### Maximum shift of a host atom and maximum atomic spin moment for a set of magnesium vacancies

VASP calculations at the PBE level gave the maximum shift of a host atom and maximum atomic spin moment of 12 magnesium vacancies shown in the table.

```
crystal     crystal structure                                                                   defect  max. shift of a host atom (Å)  max. spin moment of an atom (μB)
Mg2CdO3                 I-4m2                                             Mg vacancy, cell of 29 atoms                           0.37                              0.37
Mg3Zn2CdO6               P3m1                               Mg vacancy (site 2 of 3), cell of 35 atoms                           0.37                              0.36
MgZn2O3                  P3m1  Mg vacancy, +0.75% biaxial strain in the (0001) plane, cell of 23 atoms                           0.25                              0.36
MgF2                   rutile    Mg vacancy, +1.5% biaxial strain in the (001) plane, cell of 23 atoms                           0.20                              0.35
Mg2SiSnN4                 I-4                               Mg vacancy (site 2 of 2), cell of 31 atoms                           0.20                              0.33
Mg3Zn4CdO8                 Pm                               Mg vacancy (site 3 of 3), cell of 31 atoms                           0.37                              0.31
MgSiO3                    R32                                             Mg vacancy, cell of 39 atoms                           0.35                              0.31
Mg4SiSnO8               F-43m                                             Mg vacancy, cell of 27 atoms                           0.18                              0.30
MgO                  P6_3/mmc                                             Mg vacancy, cell of 31 atoms                           0.15                              0.30
Mg2ZnO3                 P-3m1                                             Mg vacancy, cell of 23 atoms                           0.16                              0.24
MgZn3O4                 P-43m                                             Mg vacancy, cell of 31 atoms                           0.21                              0.24
MgTe                 wurtzite  Mg vacancy, −0.75% biaxial strain in the (0001) plane, cell of 35 atoms                           0.13                              0.20
```

The mean maximum shift of a host atom is 0.37 Å for the 3 crystals that contain cadmium and 0.20 Å for all other crystals in the table. Crystals with a larger maximum shift of a host atom mostly also have a larger maximum atomic spin moment. The Mg vacancy in Mg3Zn4CdO8 has a larger maximum shift of a host atom than the Mg vacancy in MgZn2O3 (0.37 Å against 0.25 Å), but its maximum atomic spin moment is smaller (0.31 μB against 0.36 μB).